This table collects calculated density and volume per atom for 13 crystals that contain niobium, obtained with CHGNet 0.3.0 as implemented in the chgnet package. The mean atomic mass is not a result of the calculations but follows directly from the formula.

<table>
<tr><th>crystal</th><th>mean atomic mass (u)</th><th>density (g/cm³)</th><th>volume per atom (Å³)</th></tr>
<tr><td>Ta2NbO6 (P-3m1)</td><td>61.20</td><td>9.615</td><td>10.570</td></tr>
<tr><td>NbVO4 (Cmmm)</td><td>34.64</td><td>4.973</td><td>11.566</td></tr>
<tr><td>ZrNb3C4 (R-3m)</td><td>52.25</td><td>7.343</td><td>11.816</td></tr>
<tr><td>TaNbC2 (P-6)</td><td>74.47</td><td>10.014</td><td>12.348</td></tr>
<tr><td>Ca2NbFeO6 (P4/mmm)</td><td>32.49</td><td>4.248</td><td>12.701</td></tr>
<tr><td>CaNbFePbO6 (F-43m)</td><td>49.20</td><td>6.337</td><td>12.892</td></tr>
<tr><td>NbSbO4 (Cmmm)</td><td>46.44</td><td>5.550</td><td>13.896</td></tr>
<tr><td>NbAl4Ru5 (P4/m)</td><td>70.62</td><td>8.348</td><td>14.046</td></tr>
<tr><td>Ba2ScNbO6 (Pmm2)</td><td>50.85</td><td>5.779</td><td>14.611</td></tr>
<tr><td>NbVZnCdO7 (P1)</td><td>39.42</td><td>4.404</td><td>14.862</td></tr>
<tr><td>NbAl5 (P6_322)</td><td>37.97</td><td>3.916</td><td>16.099</td></tr>
<tr><td>NbP (WC type)</td><td>61.94</td><td>6.364</td><td>16.162</td></tr>
<tr><td>NbAs (NiAs type)</td><td>83.91</td><td>7.695</td><td>18.108</td></tr>
</table>

At 10.014 g/cm³, the density of TaNbC2 is the highest in the table, while NbAl5 has the lowest, 3.916 g/cm³. There is a tendency for the mean atomic mass to be higher where the density is higher. For Ta2NbO6 and NbAs, the tendency is reversed. Although Ta2NbO6 has the higher density (9.615 g/cm³ against 7.695 g/cm³), its mean atomic mass of 61.20 u is lower than that of NbAs, 83.91 u. Although its atoms are heavier, NbAs is the less dense of the two because they take up more room, 18.108 Å³ per atom against 10.570 Å³ for Ta2NbO6.